Calculated band gaps of crystals of space group P4/mmm that contain oxygen

We begin with a table of 13 crystals of space group P4/mmm that contain oxygen and their band gaps. The values come from calculations with vdW-DF-C09, carried out in SIESTA. The crystal structures were relaxed beforehand with r2SCAN, a different method from the one used for these values. Unlike the other columns, the mean atomic mass does not come from the calculations but from the formula of each crystal.

```
crystal,band gap (eV),mean atomic mass (u)
BaCaSn2O6,0.9,51
Sr2ScTaO6,1.3,50
LaTaPb2O6,0.0,83
Ba2ZrRuO6,0.0,56
Ba2HfTiO6,2.3,60
BaSrHf2O6,3.6,68
CaSn2PbO6,1.2,58
BaHf2PbO6,3.4,80
Sr2ZrTiO6,1.8,41
Sr2TiSnO6,1.9,44
ScTaPb2O6,2.0,74
TaPb2BiO6,0.0,90
Ca2ScTaO6,1.9,40
```

No clear connection between the mean atomic mass and the band gap can be seen among the crystals listed. On average, the band gap is 3.1 eV for the 3 crystals that contain hafnium and 1.1 eV for the rest.